I calculated the densities of states near the Fermi level of 16 crystals of four elements with LAK, running VASP 6.6.1, and set out the values in the table below. The crystal structures used here had previously been relaxed with PBEsol. The mean atomic mass in the table is not a result of the calculations. It follows directly from the chemical formula.

| crystal | structure | mean atomic mass (u) | DOS within 0.2 eV of the Fermi level (states/eV per atom) |
|---|---|---|---|
| Ba2NbPbO6 | P4/mmm | 67.08 | 0.083 |
| Ba2NbFeO6 | P4/mmm | 51.94 | 0.093 |
| Sr2TiRuO6 | P4/mmm | 42.02 | 0.118 |
| HfCrCN | P4/mmm | 64.13 | 0.207 |
| AlGaSbN | Pmm2 | 58.12 | 0.259 |
| Hg2SnTeSe2 | Imm2 | 134.24 | 0.288 |
| TiNbAlC | P-6m2 | 44.94 | 0.315 |
| Sr2InTlCd4 | R-3m | 118.01 | 0.328 |
| Ti2SnN2O | I4mm | 43.08 | 0.329 |
| SrNb2SnO6 | P4/mmm | 48.81 | 0.344 |
| In4AgAuSn4 | C2 | 123.90 | 0.375 |
| CrW2CO2 | Amm2 | 77.28 | 0.440 |
| Nd2NiSnO6 | P4/mmm | 56.19 | 0.457 |
| LuNi2B2C | I4/mmm | 54.33 | 0.474 |
| Y2MgNiCu | Cmmm | 64.87 | 0.669 |
| CaMnFeP2 | I-4m2 | 42.56 | 0.794 |

- Of the crystals in the table, CaMnFeP2 has the highest density of states near the Fermi level, 0.794 states/eV per atom, and Ba2NbPbO6 the lowest, 0.083 states/eV per atom.
- Between density of states near the Fermi level and mean atomic mass the table shows no evident connection.
- I have separated the 3 crystals that contain nickel from the rest. Their mean density of states near the Fermi level is 0.533 states/eV per atom, against 0.306 states/eV per atom for the others.
- Similar densities of states near the Fermi level do not imply similar mean atomic masses, as Sr2InTlCd4 and Ti2SnN2O show: 0.328 states/eV per atom and 0.329 states/eV per atom in density of states near the Fermi level, but 118.01 u and 43.08 u in mean atomic mass.